Maximum shift of a host atom, defect formation energy and outward shift of the neighbours of point defects in crystals that contain arsenic

For 17 point defects in crystals that contain arsenic, the maximum shift of a host atom, defect formation energy and outward shift of the neighbours were calculated with SevenNet-l3i5 using SevenNet, and the results are given below.

```
crystal,crystal structure,defect,max. shift of a host atom (Å),defect formation energy (eV),mean outward shift of neighbours (Å)
AlInAs2,R3m,"As vacancy (next to 1 Al and 3 In), cell of 31 atoms",0.594,1.882,-0.43
GaAl3As4,P-43m,"Al vacancy, cell of 31 atoms",0.231,2.422,-0.23
Ga4InAs5,R3m,"As vacancy (site 2 of 5), cell of 29 atoms",0.048,2.620,0.03
MgSiAs2,I-42d,"Mg-on-Si antisite, cell of 32 atoms",0.230,-0.289,0.16
Al3In3AsP5,P3m1,"In-on-Al antisite (site 3 of 3), cell of 36 atoms",0.170,0.572,0.15
AlGa2As3,P3m1,"Al-on-Ga antisite (site 2 of 2), cell of 24 atoms",0.010,-0.317,-0.01
Al3As2P,I-4m2,"Al vacancy (next to 4 As), cell of 29 atoms",0.238,2.442,-0.24
Ga3B4As7,R3m,"Ga-on-B antisite (site 3 of 4), cell of 42 atoms",0.311,-0.482,0.27
Ga2AsP,P-4m2,"As-on-P antisite, cell of 32 atoms",0.081,0.142,0.08
Ga3AsP2,P3m1,"As-on-P antisite (site 2 of 2), cell of 24 atoms",0.074,0.119,0.07
Al5GaAs6,Pmm2,"As-on-Al antisite (site 3 of 3), cell of 24 atoms",0.059,1.583,0.05
Al3In2Sb4As,R3m,"Sb-on-Al antisite (site 1 of 3), cell of 30 atoms",0.336,1.378,0.21
Al3AsP2,P3m1,"Al-on-P antisite (site 1 of 2), cell of 24 atoms",0.214,3.345,0.16
Al3Ga2Sb2As3,Cm,"Al-on-Sb antisite (next to 3 Al and 1 Ga), cell of 30 atoms",0.090,1.553,-0.06
Al3Ga5As8,P3m1,"As-on-Al antisite (site 3 of 3), cell of 48 atoms",0.064,1.395,0.04
AlGa2As2P,Pm,"P-on-Al antisite (next to 1 As and 3 P), cell of 24 atoms",0.077,2.425,0.03
Al3InAs3P,Amm2,"P-on-Al antisite (next to 4 As), cell of 32 atoms",0.064,1.874,0.03
```

No clear relation between the outward shift of the neighbours and the maximum shift of a host atom is seen in this table. When the table is divided into the 10 crystals that contain gallium and the rest, mean values of the maximum shift of a host atom of 0.104 Å and 0.264 Å are found. The maximum shift of a host atom ranges from 0.010 Å for the Al-on-Ga antisite in AlGa2As3 to 0.594 Å for the As vacancy in AlInAs2. Defects are modelled as neutral. The atoms added or removed are exchanged with the pure elements in the energies given.